The volume per atom and effective electron mass given here for 6 crystals that contain carbon are results of PBEsol calculations carried out with VASP 6.6.1.

```
crystal           volume per atom (Å³)  electron mass (mₑ)
Y2H2C (I-4m2)                     21.0                1.59
RbCaCO3F (P-6m2)                  14.8                0.56
HfSi3C4 (P3m1)                    11.6                0.42
Ca4CCl4 (I4/mmm)                  21.1                0.37
Al5C3N (P6_3mc)                   11.3                0.34
Si7GeC8 (F-43m)                   10.5                0.31
```

The largest volume per atom in the table is found for Ca4CCl4 (21.1 Å³), the smallest for Si7GeC8 (10.5 Å³). The volume per atom mostly increases along with the effective electron mass. This does not hold for RbCaCO3F and Ca4CCl4. The effective electron mass of RbCaCO3F is larger, 0.56 mₑ against 0.37 mₑ, while its volume per atom is smaller, 14.8 Å³ against 21.1 Å³.